# Computed Debye temperature, Poisson's ratio and formation energy across crystals that contain tellurium

Below are the calculated Debye temperature, Poisson's ratio and formation energy of 14 crystals that contain tellurium. All values were obtained with PET-MAD-S 1.6 in UPET 0.3.1.

| crystal | structure | elastic Debye temperature (K) | Poisson's ratio | formation energy (eV/atom) |
|---|---|---|---|---|
| Sc8Te3Se5 | Imm2 | 324.72 | 0.2796 | -1.6114 |
| Cd4HgTe4Se | P1 | 150.73 | 0.3527 | -0.5314 |
| Mg3CdTe3Se | Pmm2 | 189.50 | 0.3409 | -1.0236 |
| Ge4Te3Se | Cm | 216.65 | 0.2048 | -0.0628 |
| NaLiGa2Te4 | I-4 | 160.87 | 0.3306 | -0.7351 |
| Hf2Te2HF3 | Fmmm | 283.29 | 0.2743 | -2.0139 |
| In2Ag2Te3S | C2 | 160.22 | 0.3593 | -0.4183 |
| Zn2CdHg3Te6 | P1 | 161.81 | 0.3271 | -0.3998 |
| Mg3Te2Se | I-4m2 | 214.50 | 0.3318 | -1.1977 |
| Cd7Te5SeS | Cm | 159.35 | 0.3570 | -0.6258 |
| MgCu2PbTe4 | I-4 | 156.30 | 0.3655 | -0.3698 |
| Ta4AlTe4Se4 | F-43m | 167.08 | 0.3595 | -0.7203 |
| AgInTe2 | R-3m | 193.35 | 0.3010 | -0.2762 |
| Cd4Hg2Te3Se3 | P3m1 | 148.24 | 0.3641 | -0.5143 |

MgCu2PbTe4 shows the highest Poisson's ratio, 0.3655, while Ge4Te3Se shows the lowest Poisson's ratio, 0.2048. The Poisson's ratio is mostly lower where the Debye temperature is higher, though not in every case.

The tendency does not hold for Ta4AlTe4Se4 and Cd4HgTe4Se. The Debye temperature of Ta4AlTe4Se4 is higher, 167.08 K against 150.73 K, but its Poisson's ratio, 0.3595, is higher than that of Cd4HgTe4Se, 0.3527. Likewise, Sc8Te3Se5 has a higher Debye temperature than Ge4Te3Se (324.72 K and 216.65 K, respectively), while the Poisson's ratio of Sc8Te3Se5 (0.2796) is higher than that of Ge4Te3Se (0.2048).